This table holds calculated mean nearest-neighbour distance and formation energy for 18 crystals that contain indium. The calculations used PBEsol and were run in VASP. Mean atomic masses are given from the formula and are not calculation results.

```
crystal             mean atomic mass (u)  mean nearest-neighbour distance (Å)  formation energy (eV/atom)
InH3NF3 (Aem2)                     23.61                               1.5277                     −1.5464
InFeO3 (R32)                       43.73                               2.0247                     −1.3466
Al3InAsP3 (Amm2)                   45.45                               2.4107                     −0.4279
YGa3In2N6 (P31m)                   50.98                               1.9996                     −0.4841
InCuSn2O6 (Pmm2)                   51.18                               2.0064                     −1.2298
Li4InAgSn2 (R-3m)                  60.98                               2.7815                     −0.3360
InAg3O2 (Cmme)                     78.40                               2.0900                     −0.1834
Mg4In8Sb3As (Cm)                   91.00                               2.8906                     −0.0791
AlIn7Sb5P3 (P3m1)                  95.78                               2.6445                     −0.0756
Ga2In3Sb4As (Imm2)                104.59                               2.6824                     −0.0903
AlIn3Sb4 (Pmmm)                   107.31                               3.0473                      0.0831
SrIn3 (Cu3Au type)                108.02                               3.3704                     −0.3320
InCuTe2 (R3m)                     108.39                               2.6191                     −0.1815
In3Pd2 (P-3m1)                    111.46                               2.7406                     −0.4971
In8Co2AgAu (P422)                 111.77                               2.7738                     −0.0167
In3Ag3SnSb (Pmm2)                 113.57                               2.8944                      0.0674
InAg7AuSb (Pm)                    118.86                               2.8333                      0.0310
In2Bi3Sb (P-6m2)                  163.06                               3.2032                      0.0390
```

For SrIn3 the mean nearest-neighbour distance is 3.3704 Å, the largest value here. For InH3NF3 it is 1.5277 Å, the smallest value. In most cases, the crystal with the larger mean nearest-neighbour distance also has the higher mean atomic mass. An exception: Li4InAgSn2 has a larger mean nearest-neighbour distance than InCuTe2 (2.7815 Å against 2.6191 Å), yet its mean atomic mass of 60.98 u is lower than the 108.39 u of InCuTe2. Li4InAgSn2 and InAg7AuSb have nearly the same mean nearest-neighbour distance, 2.7815 Å and 2.8333 Å. Their mean atomic masses differ clearly: 60.98 u against 118.86 u.